Calculated mean nearest-neighbour distance and density for crystals that contain selenium

This table collects 7 crystals that contain selenium. Their mean nearest-neighbour distance and density were calculated with the unnamed code at the PBE level. Unlike the other columns, the mean atomic mass is worked out from the formula alone.

```
crystal      structure  mean atomic mass (u)  mean nearest-neighbour distance (Å)  density (g/cm³)
SeS             P4/mmm                    56                               2.6971             4.61
NaSbSe2           Pmmn                    76                               2.8618             4.78
ZrHfTi2Se8        Amm2                    83                               2.6282             6.03
SnSe         rock salt                    99                               3.0310             5.89
Cd4Hg2Se5S          Cm                   106                               2.6540             6.01
Zn5Hg2Te6Se       Imm2                   112                               2.6540             6.13
SnPb3Se4         Pm-3m                   132                               3.0909             7.42
```

The density spans from 4.61 g/cm³ for SeS up to 7.42 g/cm³ for SnPb3Se4. There is a general trend in the table for the mean atomic mass to be higher where the density is higher. An example that goes the other way: the density of ZrHfTi2Se8 (6.03 g/cm³) is higher than that of SnSe (5.89 g/cm³), and still ZrHfTi2Se8 has a lower mean atomic mass, 83 u compared with 99 u. Density is the mean atomic mass divided by the volume per atom. With mass in u and volume in Å³, multiplying by 1.6605 gives g/cm³.